The table below lists the change in volume per atom and distance to the site's neighbours of 10 point defects in crystals that contain carbon, calculated with PET-OMat-S+D3(BJ) in UPET.

```json
[
  {"crystal": "Si5PbC6", "crystal structure": "P3m1", "defect": "B-doped, cell of 36 atoms", "change in volume (%)": -1.7, "mean distance to neighbours (Å)": 1.775},
  {"crystal": "GeC", "crystal structure": "P6_3mc", "defect": "B-doped, −2% biaxial strain in the (0001) plane, cell of 32 atoms", "change in volume (%)": -1.2, "mean distance to neighbours (Å)": 1.745},
  {"crystal": "C", "crystal structure": "diamond", "defect": "O-doped, cell of 54 atoms", "change in volume (%)": 0.5, "mean distance to neighbours (Å)": 1.672},
  {"crystal": "Si3SnC4", "crystal structure": "R3m", "defect": "Bi-doped, cell of 32 atoms", "change in volume (%)": 0.8, "mean distance to neighbours (Å)": 2.176},
  {"crystal": "CaH2CClO3", "crystal structure": "C2/m", "defect": "Br-doped, cell of 32 atoms", "change in volume (%)": 1.3, "mean distance to neighbours (Å)": 2.178},
  {"crystal": "SiC3", "crystal structure": "R3m", "defect": "P-doped, −0.75% biaxial strain in the (0001) plane, cell of 28 atoms", "change in volume (%)": 1.6, "mean distance to neighbours (Å)": 1.936},
  {"crystal": "HfSiC2", "crystal structure": "P3m1", "defect": "In-doped, cell of 36 atoms", "change in volume (%)": 2.4, "mean distance to neighbours (Å)": 2.243},
  {"crystal": "Si4SnC5", "crystal structure": "I-4m2", "defect": "As-doped, cell of 50 atoms", "change in volume (%)": 2.7, "mean distance to neighbours (Å)": 2.227},
  {"crystal": "CaMgC2O6", "crystal structure": "R-3", "defect": "Ga-doped, cell of 40 atoms", "change in volume (%)": 3.4, "mean distance to neighbours (Å)": 1.772},
  {"crystal": "K2PtC2", "crystal structure": "P-3m1", "defect": "25% B", "change in volume (%)": 4.0, "mean distance to neighbours (Å)": 1.402}
]
```

The change in volume per atom is largest for K2PtC2 with 25% B and smallest for B-doped Si5PbC6, with values of 4.0 % and -1.7 %. For the crystals listed, the change in volume per atom and the distance to the site's neighbours appear to be unrelated in any clear way.